**Crystals of space group R-3m and their formation energy, volume per atom and density**

This table collects calculated formation energy, volume per atom and density for 16 crystals of space group R-3m, obtained with vdW-DF-cx as implemented in SIESTA.

```
crystal     formation energy (eV/atom)  volume per atom (Å³)  density (g/cm³)
CuAg                             0.141                 14.48            9.828
GaInBi2                          0.063                 28.48            8.781
ZnCu                            -0.065                 12.47            8.587
ZnCdTe2                         -0.200                 25.60            7.022
GaInSb2                          0.012                 26.18            6.787
Nb2CoNiSi2                      -0.149                 15.21            6.543
GaInAs2                         -0.064                 21.42            6.480
ScInN2                          -1.218                 12.10            6.440
Ga2Te2Se                        -0.261                 25.56            6.154
GaCuO2                          -1.417                 11.18            6.136
Sb2Se3                          -0.297                 27.23            5.859
PdBrCl                          -0.478                 21.70            5.657
ScGaN2                          -1.384                 10.51            5.637
Sc2Te2Se                        -1.427                 27.04            5.208
GaCuF4                          -1.955                 11.15            5.192
CaLi4CdSn2                      -0.424                 20.15            4.303
```

At 9.828 g/cm³, the density of CuAg is the highest in the table, while CaLi4CdSn2 has the lowest, 4.303 g/cm³. There is a tendency for the formation energy to be higher where the density is higher.

For GaCuO2 and CaLi4CdSn2, the tendency is reversed. Although GaCuO2 has the higher density (6.136 g/cm³ against 4.303 g/cm³), its formation energy of -1.417 eV/atom is lower than that of CaLi4CdSn2, -0.424 eV/atom. An exception of the same kind is ZnCdTe2 compared with GaInAs2. Here ZnCdTe2 has the higher density (7.022 g/cm³ against 6.480 g/cm³ for GaInAs2), and its formation energy is nevertheless lower (-0.200 eV/atom against -0.064 eV/atom). For GaInAs2 6.480 g/cm³, GaInSb2 6.787 g/cm³, GaInBi2 8.781 g/cm³, which differ only in one element taken down a group, the density grows at each step. Although the density of Ga2Te2Se (6.154 g/cm³) is close to that of GaCuO2 (6.136 g/cm³), their formation energy differs clearly, at -0.261 eV/atom and -1.417 eV/atom.